Here we look at 14 crystals of space group R3c that contain oxygen. Their mean nearest-neighbour distance and lattice parameter c were calculated with MACE-MPA-0, using MACE, and are given in the table.

```
crystal  mean nearest-neighbour distance (Å)   c (Å)
AlFeO3                                  1.92  13.434
ScAlO3                                  1.93  13.330
CrGaO3                                  1.95  13.679
VGaO3                                   1.95  13.740
GaFeO3                                  1.96  13.798
TiGaO3                                  1.96  13.944
ScGaO3                                  1.98  13.950
MgRuO3                                  2.00  13.922
ScCrO3                                  2.03  13.974
GaBiO3                                  2.03  13.981
ScInO3                                  2.10  14.632
ScBiO3                                  2.12  14.718
NaBiO3                                  2.16  14.447
LaYO3                                   2.28  15.443
```

In general, the mean nearest-neighbour distance and the lattice parameter c go up together, although not in every case. ScAlO3 and AlFeO3 depart from this pattern. The mean nearest-neighbour distance is larger for ScAlO3 (1.93 Å) than for AlFeO3 (1.92 Å), yet the lattice parameter c of ScAlO3, at 13.330 Å, is smaller than the 13.434 Å found for AlFeO3. We can follow a single element down its group in ScAlO3 1.93 Å, ScGaO3 1.98 Å, ScInO3 2.10 Å. The mean nearest-neighbour distance increases at each step.